**Results for crystals of three elements: formation energy and mean nearest-neighbour distance**

Below are 10 crystals of three elements with their formation energy and mean nearest-neighbour distance. The values come from calculations with PET-OMAD-S, run in UPET.

| crystal | formation energy (eV/atom) | mean nearest-neighbour distance (Å) |
|---|---|---|
| GeSn5N8 (Pm) | 0.160 | 1.9795 |
| CdAuGe8 (Cmmm) | 0.145 | 2.5370 |
| Pt6RhIr (P-6m2) | 0.086 | 2.7057 |
| Zr4Sb4C (I4/mmm) | -0.012 | 2.6315 |
| Sb2AsS2 (C2/m) | -0.193 | 2.4843 |
| In2TeS (P4/mmm) | -0.313 | 2.9422 |
| ZnCdTe2 (I-42d) | -0.389 | 2.6798 |
| BaSrSi4 (P2/m) | -0.412 | 2.6577 |
| Ta3B2C (Amm2) | -0.416 | 1.9691 |
| Ga5InN6 (P3m1) | -0.470 | 1.9591 |

The mean nearest-neighbour distance ranges from 1.9591 Å for Ga5InN6 to 2.9422 Å for In2TeS. No clear link between formation energy and mean nearest-neighbour distance appears in these data. For formation energy, BaSrSi4 and Ta3B2C are close, at -0.412 eV/atom and -0.416 eV/atom. For mean nearest-neighbour distance they are far apart, at 2.6577 Å and 1.9691 Å.